# Computed mean nearest-neighbour distance, density of states near the Fermi level and work function of films that contain nickel

The data cover 11 films that contain nickel. For each one the table gives the mean nearest-neighbour distance, density of states near the Fermi level and work function. We calculated them with RPBE, using SIESTA.

```
crystal	crystal structure	film	mean nearest-neighbour distance (Å)	DOS within 0.2 eV of the Fermi level (states/eV per atom)	work function (eV)
NiCu4Ag(010)	Cm	7.4 Å	2.5426	0.4	4.1
Zn2NiPt(110)	–	9 Å, Ni at the surface	2.5585	0.4	4.2
Ni2Pd2Si3Sn(010)	–	11 Å, Sn at the surface	2.4120	0.4	4.1
AlNi(110)	–	10 Å, Al at the surface	2.4666	0.5	4.5
AlCoNi3Si3(100)	–	8 Å, Al at the surface	2.3148	0.7	4.2
NiSi(100)	Pnma	7.7 Å	2.3123	0.6	4.6
CoNi3Si4(100)	–	8 Å, Si at the surface	2.3111	0.5	4.8
Ni2Pd2Si3Ge(010)	–	11 Å, Ge at the surface	2.3902	0.5	4.4
Al3Ni5Sn2(110)	–	10 Å, Sn at the surface	2.4794	0.6	3.8
Al3In2Ni5(110)	–	10 Å, In at the surface	2.4784	0.6	3.6
Al3Fe2Ni5(110)	–	10 Å, Fe at the surface	2.4635	0.7	4.2
```

Sorting by mean nearest-neighbour distance roughly reverses the order by work function. Crystals with a larger mean nearest-neighbour distance mostly have a smaller work function. One exception is Zn2NiPt(110). It has a larger mean nearest-neighbour distance than Al3In2Ni5(110) (2.5585 Å against 2.4784 Å), but its work function is larger (4.2 eV against 3.6 eV).

AlNi(110) and AlCoNi3Si3(100) are another exception. AlNi(110) has the larger mean nearest-neighbour distance (2.4666 Å against 2.3148 Å), but its work function is larger: 4.5 eV against 4.2 eV. The largest mean nearest-neighbour distance belongs to Zn2NiPt(110) (2.5585 Å). The smallest mean nearest-neighbour distance belongs to CoNi3Si4(100) (2.3111 Å).